The table holds calculated volume per atom and shear modulus for 15 crystals of three elements. All runs used PBEsol in GPAW.

| crystal | volume per atom (Å³) | shear modulus (GPa) |
|---|---|---|
| Cs3I2Br (Cmmm) | 43.523 | 8.2 |
| GaInSb2 (P-4m2) | 31.337 | 23.7 |
| Ca3SbCl3 (Pm-3m) | 29.120 | 22.6 |
| Ga2SbAs (Pmn2_1) | 25.722 | 34.6 |
| AlInAs2 (P-4m2) | 25.326 | 32.4 |
| CdGeAs2 (I-42d) | 24.985 | 29.0 |
| ZnHgS2 (P6_3mc) | 22.234 | 22.1 |
| Y3ScCu4 (Im-3m) | 19.244 | 37.4 |
| GaCuS2 (I-42d) | 18.596 | 36.6 |
| MnIrSb (half-Heusler) | 18.222 | 45.0 |
| Al3BP4 (P-43m) | 18.044 | 57.5 |
| VRuSi (half-Heusler) | 15.167 | 38.1 |
| TiMoSi2 (P-6m2) | 14.568 | 88.5 |
| TaVP2 (Imm2) | 14.307 | 118.9 |
| TiVC2 (P-4m2) | 11.966 | 61.5 |

The shear modulus is highest for TaVP2 and lowest for Cs3I2Br, at 118.9 GPa and 8.2 GPa respectively. I see a tendency for a larger volume per atom to go with a lower shear modulus. It is not without exceptions.

I note an exception in Ga2SbAs and ZnHgS2. The volume per atom is 25.722 Å³ for Ga2SbAs and 22.234 Å³ for ZnHgS2, and the shear modulus is 34.6 GPa and 22.1 GPa, so the shear modulus of Ga2SbAs is higher. Averaged over the 3 crystals that contain vanadium, the shear modulus is 72.8 GPa, against 36.5 GPa for the rest.